**Summary of density and volume per atom across crystals that contain selenium**

Entries: 8 crystals that contain selenium. Columns: density and volume per atom, as calculated with PET-OMat-S in UPET 0.3.1. Mean atomic mass comes from the formula alone, not from the calculations.

| crystal | structure | mean atomic mass (u) | density (g/cm³) | volume per atom (Å³) |
|---|---|---|---|---|
| Ga3SbTe5Se | Cm | 104.79 | 5.51 | 31.6 |
| Sn2TeSe | P4/nmm | 111.00 | 6.07 | 30.4 |
| CdHgSeS | P3m1 | 106.01 | 6.19 | 28.4 |
| In8TeSeS6 | Cm | 82.34 | 4.84 | 28.2 |
| Sn4Se3S | P4/mmm | 92.98 | 5.70 | 27.1 |
| Zn2TeSe | P4/mmm | 84.33 | 6.40 | 21.9 |
| LaSeF | P6_3/mmc | 78.96 | 6.11 | 21.5 |
| BeSe | NiAs type | 43.99 | 4.89 | 14.9 |

In most cases a larger volume per atom comes with a higher mean atomic mass. Not every pair follows this. For Ga3SbTe5Se the volume per atom is 31.6 Å³, for Sn2TeSe it is 30.4 Å³, yet the mean atomic mass of Ga3SbTe5Se, at 104.79 u, is lower than the 111.00 u of Sn2TeSe.

Crystals that contain tellurium, 4 in all, show a mean volume per atom of 28.0 Å³. For the others the mean is 23.0 Å³. Of all entries, Ga3SbTe5Se has the largest volume per atom at 31.6 Å³, while BeSe has the smallest at 14.9 Å³.